Calculations with SCAN in VASP 6.6.1 were made for 6 films with (11-20) faces, and the electron affinity and band gap obtained from them are listed below. Before these calculations, the structures had been relaxed with a different method, PBE.

```json
[
  {"crystal": "CdHgTeSe(11-20)", "crystal structure": "R3m", "film": "6.8 Å", "electron affinity (eV)": 4.261, "band gap (eV)": 1.192},
  {"crystal": "Cd5Te4S(11-20)", "crystal structure": "R3m", "film": "4.6 Å", "electron affinity (eV)": 3.514, "band gap (eV)": 2.211},
  {"crystal": "Ge(11-20)", "crystal structure": "P6_3/mmc", "film": "8.1 Å, H-capped", "electron affinity (eV)": 3.323, "band gap (eV)": 1.505},
  {"crystal": "MgAlGaO4(11-20)", "crystal structure": "R3m", "film": "7.9 Å", "electron affinity (eV)": 3.247, "band gap (eV)": 2.836},
  {"crystal": "Mg4TeSe3(11-20)", "crystal structure": "R3m", "film": "6.5 Å", "electron affinity (eV)": 3.106, "band gap (eV)": 2.811},
  {"crystal": "AlN(11-20)", "crystal structure": "wurtzite", "film": "7.8 Å", "electron affinity (eV)": 2.732, "band gap (eV)": 3.173}
]
```

The band gap ranged from 1.192 eV for CdHgTeSe(11-20) to 3.173 eV for AlN(11-20). In most cases, a crystal with a larger band gap than another had a smaller electron affinity. One exception was Cd5Te4S(11-20): its band gap was larger than that of Ge(11-20) (2.211 eV against 1.505 eV), yet its electron affinity, 3.514 eV, was larger than the 3.323 eV of Ge(11-20).